Fermi velocity and net spin moment per atom of crystals that contain tin

This table holds Fermi velocity and net spin moment per atom for 7 crystals that contain tin, all calculated in GPAW at the LDA level. Geometry came from a prior PBEsol relaxation.

| crystal | mean Fermi velocity (×10⁵ m/s) | net moment per atom (μB) |
|---|---|---|
| MnSn2 (P4/mmm) | 4.48 | 0.95 |
| MnAg2Sn (Heusler) | 6.53 | 1.01 |
| VNi2Sn (Heusler) | 2.08 | 0.14 |
| FeOs2Sn (Heusler) | 2.69 | 0.86 |
| MnNi2Sn (Heusler) | 4.22 | 0.96 |
| MnNiRhSn (F-43m) | 3.96 | 1.03 |
| Ni2MoSn (Heusler) | 2.20 | 0.13 |

Net spin moment per atom is largest for MnNiRhSn, at 1.03 μB, and smallest for Ni2MoSn, at 0.13 μB. Fermi velocity and net spin moment per atom tend to rise together: where Fermi velocity is higher, net spin moment per atom is usually larger. MnSn2 and MnNiRhSn break the pattern. Fermi velocity: 4.48 ×10⁵ m/s for MnSn2, 3.96 ×10⁵ m/s for MnNiRhSn. Net spin moment per atom: 0.95 μB for MnSn2, 1.03 μB for MnNiRhSn, so the net spin moment per atom of MnSn2 is smaller.